The table lists the density of states near the Fermi level and work function of 7 films with (10-10) faces, as calculated with optB86b-vdW in VASP 6.6.1. The crystal structures had previously been relaxed with PBE.

| crystal | crystal structure | film | DOS within 0.2 eV of the Fermi level (states/eV per atom) | work function (eV) |
|---|---|---|---|---|
| LiZrTa(10-10) | P6_3/mmc | 16.5 Å | 0.960 | 3.558 |
| Ti2O(10-10) | CdI2 type | 12.9 Å | 1.053 | 3.805 |
| NbN(10-10) | NiAs type | 12.9 Å | 0.465 | 3.856 |
| Ti2CN(10-10) | R-3m | 5.2 Å | 0.673 | 4.161 |
| In3Pd2(10-10) | P-3m1 | 12.0 Å | 0.392 | 4.529 |
| NiCu(10-10) | R-3m | 5.8 Å | 1.115 | 4.930 |
| NbMnP2(10-10) | P-3m1 | 11.5 Å | 0.637 | 5.104 |

Among the crystals listed, NbMnP2(10-10) has the largest work function, at 5.104 eV, and LiZrTa(10-10) the smallest, at 3.558 eV. Within this set, the work function gives no clear indication of the density of states near the Fermi level. Ti2O(10-10) and NbN(10-10) are nearly alike in work function (3.805 eV and 3.856 eV) yet differ clearly in density of states near the Fermi level (1.053 states/eV per atom and 0.465 states/eV per atom).